# Computed shear modulus and volume per atom for crystals of three elements

Calculations with SevenNet-0 in SevenNet give the shear modulus and volume per atom of 10 crystals of three elements, collected in the table.

```
crystal	structure	shear modulus (GPa)	volume per atom (Å³)
W3Mo2C5	Cm	137.26	10.53
ScGaN2	R-3m	89.38	10.65
Ti3Ta4C7	Cm	129.99	10.81
NbPO4	Cmcm	59.67	11.57
Zr2HfN3	C2/m	98.66	12.10
Co2CuPd	P4mm	52.14	12.30
Ca2Ir3O8	R-3m	27.82	13.36
Fe2PdPt	I4/mmm	60.09	13.82
GaPt2Sb	Pmn2_1	19.26	18.41
Ag2CS3	Cmc2_1	7.27	20.69
```

In most cases, the volume per atom is smaller where the shear modulus is higher. Fe2PdPt departs from this trend: its shear modulus of 60.09 GPa exceeds the 52.14 GPa of Co2CuPd, yet its volume per atom of 13.82 Å³ is larger than the 12.30 Å³ of Co2CuPd. W3Mo2C5 has the highest shear modulus in the table at 137.26 GPa, while Ag2CS3 has the lowest at 7.27 GPa.